### Mean nearest-neighbour distance, minimum direct gap and effective electron mass across crystals that contain chlorine

VASP calculations at the LDA level gave the mean nearest-neighbour distance, minimum direct gap and effective electron mass of the 18 crystals that contain chlorine listed here. Mean atomic mass comes from the formula, not from the calculations.

```
crystal                     mean atomic mass (u)  mean nearest-neighbour distance (Å)  minimum direct gap (eV)  electron mass (mₑ)
Cs5SeCl3 (P-62m)                            94.4                                 3.28                     0.78                0.48
CuSbCl4 (P2/m)                              54.5                                 2.46                     1.05                0.64
CsBa2PCl2 (P-6m2)                           84.9                                 3.21                     1.20                0.42
Rb2LiBiCl6 (P4/mmm)                         60.0                                 2.72                     1.34                0.20
BiSeCl (Pnma)                              107.8                                 2.81                     1.58                0.29
K2SnCl6 (Fm-3m)                             45.5                                 2.64                     2.06                0.36
Na2CaH2Cl2 (P4/mmm)                         22.7                                 2.47                     2.22                0.58
Tl2TeCl6 (Fm-3m)                            83.2                                 2.72                     2.41                0.42
NaCdCl3 (cubic perovskite)                  48.4                                 2.74                     2.70                0.24
Na6Cr2BrClO8 (P4mm)                         27.0                                 2.00                     2.74                2.41
LiCdCl3 (cubic perovskite)                  45.1                                 2.74                     2.74                0.24
LiAgCl2 (I4_1/amd)                          46.4                                 2.50                     3.22                0.37
Li6CdCl8 (Fm-3m)                            29.2                                 2.52                     4.00                0.42
CaCl2 (fluorite)                            37.0                                 2.83                     4.47                0.73
K2BrCl (R-3m)                               48.4                                 3.09                     4.48                0.38
Li3ICl2 (I4/mmm)                            36.4                                 2.46                     4.63                0.45
NaLi5Cl6 (C2/m)                             22.5                                 2.49                     6.17                0.46
LiCl (rock salt)                            21.2                                 2.49                     6.58                0.42
```

LiCl has the largest minimum direct gap in the table (6.58 eV), and Cs5SeCl3 has the smallest (0.78 eV). As a rule, a larger minimum direct gap goes with a lower mean atomic mass in this table. Compare K2BrCl and Na2CaH2Cl2: the minimum direct gap is 4.48 eV against 2.22 eV, the mean atomic mass 48.4 u against 22.7 u, so K2BrCl combines a larger minimum direct gap with a mean atomic mass that is higher.